Calculated density, mean nearest-neighbour distance, effective hole mass and band gap for crystals of space group C2

The table below lists the density, mean nearest-neighbour distance, effective hole mass and band gap of 14 crystals of space group C2, all calculated with PBE in VASP 6.6.1.

```
crystal           density (g/cm³)  mean nearest-neighbour distance (Å)  hole mass (mₑ)  band gap (eV)
Ge3Pb2C5                      7.9                                 2.06             0.2            0.9
YScTa2O8                      7.2                                 1.97             2.1            3.8
TiMoBi2O8                     7.1                                 1.93             1.2            1.8
HfAg2WO6                      6.7                                 1.98             1.5            1.4
Ag6TeSCl2                     5.9                                 2.58             0.4            0.5
Y2Sc4Al3GaIn2N12              5.4                                 2.14             0.5            1.6
Al3InAg4Te8                   5.3                                 2.71             0.2            0.7
K2Hg3Ge2Se8                   5.1                                 2.56             1.1            1.0
YInGe2O7                      5.0                                 1.85             1.5            2.7
GaInTeS                       4.8                                 2.62             0.4            0.7
LaB3O6                        3.7                                 1.48             3.4            4.8
Si2Se3S                       3.4                                 2.24             1.1            2.5
Al7As4P3                      3.1                                 2.41             0.3            1.5
Si3CO8                        2.5                                 1.53             2.2            5.8
```

The band gap ranges from 0.5 eV for Ag6TeSCl2 up to 5.8 eV for Si3CO8. The mean nearest-neighbour distance and the band gap tend to move in opposite directions here. Where the mean nearest-neighbour distance is larger, the band gap is usually smaller. Si2Se3S and HfAg2WO6 go against it. The mean nearest-neighbour distance of Si2Se3S is larger than that of HfAg2WO6 (2.24 Å and 1.98 Å), but the band gap of Si2Se3S is larger: 2.5 eV compared with 1.4 eV. With 1.97 Å and 1.98 Å, YScTa2O8 and HfAg2WO6 are almost level in mean nearest-neighbour distance. Their band gap is another matter: 3.8 eV against 1.4 eV.